### Values of Fermi velocity and density of states near the Fermi level in crystals of the Cu3Au type

Using GPAW and WC, we obtained the Fermi velocity and density of states near the Fermi level of 10 crystals of the Cu3Au type, listed in the table that follows. Structural relaxation was carried out separately, with PBEsol, ahead of these calculations. The mean atomic mass in the table is not a calculated quantity. It follows directly from the chemical formula.

```
crystal  mean atomic mass (u)  mean Fermi velocity (×10⁵ m/s)  DOS within 0.2 eV of the Fermi level (states/eV per atom)
VZn3                    61.77                             3.7                                                        0.5
Al3Co                   34.97                             5.6                                                        0.4
CoPt3                  161.04                             3.3                                                        1.4
Ni3Pt                   92.79                             2.6                                                        1.6
GaPt3                  163.74                             3.5                                                        0.6
Cu3Pd                   74.26                             6.9                                                        0.4
Ag3Au                  130.15                            10.8                                                        0.3
Ni3Pd                   70.62                             2.6                                                        1.6
Au3Pd                  174.33                             9.1                                                        0.4
Fe3Pt                   90.65                             3.1                                                        1.2
```

As a rule, though not a strict one, the Fermi velocity decreases as the density of states near the Fermi level increases. The trend does not hold for CoPt3 and Fe3Pt. Although the density of states near the Fermi level of CoPt3 is higher (1.4 states/eV per atom versus 1.2 states/eV per atom), its Fermi velocity (3.3 ×10⁵ m/s) is higher than that of Fe3Pt (3.1 ×10⁵ m/s).